Volume per atom, transverse speed of sound and bulk modulus of crystals of space group P-43m that contain arsenic

For each of 7 crystals of space group P-43m that contain arsenic, the table gives volume per atom, transverse speed of sound and bulk modulus. These are r2SCAN results obtained with the unnamed code.

```json
[
  {"crystal": "Ga3InAs4", "volume per atom (Å³)": 24.13, "transverse speed of sound (km/s)": 2.769, "bulk modulus (GPa)": 67.98},
  {"crystal": "Li4Zn4AsP3", "volume per atom (Å³)": 15.89, "transverse speed of sound (km/s)": 3.696, "bulk modulus (GPa)": 67.56},
  {"crystal": "Si3As4", "volume per atom (Å³)": 21.60, "transverse speed of sound (km/s)": 3.327, "bulk modulus (GPa)": 66.00},
  {"crystal": "Li4Zn4As3P", "volume per atom (Å³)": 16.72, "transverse speed of sound (km/s)": 3.306, "bulk modulus (GPa)": 63.20},
  {"crystal": "GaIn3As4", "volume per atom (Å³)": 26.97, "transverse speed of sound (km/s)": 2.417, "bulk modulus (GPa)": 60.82},
  {"crystal": "In4As3P", "volume per atom (Å³)": 27.77, "transverse speed of sound (km/s)": 2.376, "bulk modulus (GPa)": 60.42},
  {"crystal": "Ge3As4", "volume per atom (Å³)": 23.31, "transverse speed of sound (km/s)": 2.600, "bulk modulus (GPa)": 55.46}
]
```

Of the crystals listed, In4As3P has the largest volume per atom and Li4Zn4AsP3 the smallest. As a tendency, volume per atom is smaller in crystals whose transverse speed of sound is higher. One exception: Ga3InAs4, with transverse speed of sound 2.769 km/s, has a volume per atom of 24.13 Å³, while Ge3As4, with transverse speed of sound 2.600 km/s, has 23.31 Å³. So Ga3InAs4 has the higher transverse speed of sound but its volume per atom is larger. Si3As4 and Li4Zn4As3P have nearly the same transverse speed of sound (3.327 km/s and 3.306 km/s) but clearly different volumes per atom (21.60 Å³ and 16.72 Å³). The mean volume per atom is 26.29 Å³ among the 3 crystals that contain indium and 19.38 Å³ among the others.